### Calculated outward shift of the neighbours and maximum shift of a host atom of point defects in crystals that contain phosphorus

Calculations with PBE+D3(BJ) in CP2K 2026.2 supplied the outward shift of the neighbours and maximum shift of a host atom shown below for 6 point defects in crystals that contain phosphorus.

<table>
<tr><th>crystal</th><th>crystal structure</th><th>defect</th><th>mean outward shift of neighbours (Å)</th><th>max. shift of a host atom (Å)</th></tr>
<tr><td>Al3Ga3As2P4</td><td>Pmm2</td><td>As-on-Al antisite (site 1 of 3), cell of 24 atoms</td><td>0.129</td><td>0.134</td></tr>
<tr><td>Ga2In2As3P</td><td>Fmm2</td><td>As-on-P antisite, −1% biaxial strain in the (010) plane, cell of 32 atoms</td><td>0.067</td><td>0.075</td></tr>
<tr><td>Al2Ga2BP5</td><td>R3m</td><td>P-on-Ga antisite (site 2 of 2), cell of 30 atoms</td><td>0.021</td><td>0.195</td></tr>
<tr><td>AlInSbP</td><td>Pmm2</td><td>P-on-Al antisite, cell of 32 atoms</td><td>0.003</td><td>0.242</td></tr>
<tr><td>Cd2P2O7</td><td>C2/m</td><td>O vacancy (site 1 of 3), cell of 32 atoms</td><td>-0.228</td><td>0.316</td></tr>
<tr><td>Ca2SnPCl3</td><td>P4/mmm</td><td>Cl vacancy (next to 2 Ca and 2 Sn), cell of 27 atoms</td><td>-0.347</td><td>0.785</td></tr>
</table>

At one end of the range stands the As-on-Al antisite in Al3Ga3As2P4, with an outward shift of the neighbours of 0.129 Å. At the other stands the Cl vacancy in Ca2SnPCl3, with -0.347 Å. The outward shift of the neighbours and the maximum shift of a host atom broadly move in opposite directions: where the former is larger, the latter is usually smaller. The tendency does not hold for the As-on-Al antisite in Al3Ga3As2P4 and the As-on-P antisite in Ga2In2As3P. With an outward shift of the neighbours of 0.129 Å, the As-on-Al antisite in Al3Ga3As2P4 exceeds the As-on-P antisite in Ga2In2As3P (0.067 Å), while its maximum shift of a host atom of 0.134 Å is larger than the 0.075 Å of the As-on-P antisite in Ga2In2As3P.